Density of states near the Fermi level, change in volume per atom and distance to the site's neighbours of point defects in crystals that contain tantalum

The density of states near the Fermi level, change in volume per atom and distance to the site's neighbours given here for 7 point defects in crystals that contain tantalum are calculated values (r2SCAN, VASP).

```
crystal    crystal structure                      defect  DOS within 0.4 eV of the Fermi level (states/eV per atom)  change in volume (%)  mean distance to neighbours (Å)
Ta2NbN3                  P-6                      25% Zr                                                       0.13                   1.7                           2.1225
Hf2TaNbC4               C2/m                       25% Y                                                       0.26                   3.0                           2.4129
HfTa2C3                 P2/m                      25% Nb                                                       0.27                   0.2                           2.2725
ZrTa3C4                 C2/m                     16.7% W                                                       0.31                  -0.9                           2.2424
TaWSi2C4                P3m1   B-doped, cell of 32 atoms                                                       0.33                   1.0                           2.0268
Ta2Cu3                I4/mmm  Ni-doped, cell of 25 atoms                                                       0.76                  -0.4                           2.6486
Ta                       bcc                    12.5% Mo                                                       1.15                  -1.8                           2.8471
```

Hf2TaNbC4 with 25% Y has the largest change in volume per atom of all entries, 3.0 %, while Ta with 12.5% Mo has the smallest change in volume per atom, -1.8 %. With some exceptions, the crystals with a higher density of states near the Fermi level are those with a smaller change in volume per atom. Compared with Ta2NbN3 with 25% Zr, Hf2TaNbC4 with 25% Y has a higher density of states near the Fermi level (0.26 states/eV per atom against 0.13 states/eV per atom) and nevertheless a larger change in volume per atom (3.0 % against 1.7 %).